### Computed values for crystals of space group I4/mmm: elastic constant C13, bulk modulus and elastic constant C11

Here we turn to 11 crystals of space group I4/mmm, whose elastic constant C13, bulk modulus and elastic constant C11 were calculated with MACE-MPA-0+D3(BJ). All calculations were made in MACE, and the table below sets out the results.

| crystal | C13 (GPa) | bulk modulus (GPa) | C11 (GPa) |
|---|---|---|---|
| C | 89.1 | 424.9 | 991.2 |
| Mg4ZnO5 | 101.3 | 162.8 | 319.2 |
| BaLi2Ta2O7 | 72.9 | 112.0 | 271.4 |
| Sr2SiO4 | 91.7 | 139.0 | 227.2 |
| Ba3Lu2O6 | 55.0 | 92.7 | 135.9 |
| Mg3Zn2Se5 | 40.5 | 73.9 | 135.2 |
| Sr2Ca2As2O | 30.7 | 55.8 | 123.2 |
| Li2PdH4 | 9.1 | 34.2 | 102.2 |
| Ge | 35.5 | 61.6 | 95.8 |
| Sr4Sb2O | 22.5 | 44.4 | 91.2 |
| Na4BrCl3 | 8.7 | 23.5 | 52.8 |

On the whole, the bulk modulus is higher where the elastic constant C13 is higher. This is a tendency, not a strict law. Compare Mg4ZnO5 with C. The elastic constant C13 is 101.3 GPa for Mg4ZnO5 and 89.1 GPa for C, so that of Mg4ZnO5 is higher. Even so, the bulk modulus of Mg4ZnO5, 162.8 GPa, is lower than that of C, 424.9 GPa.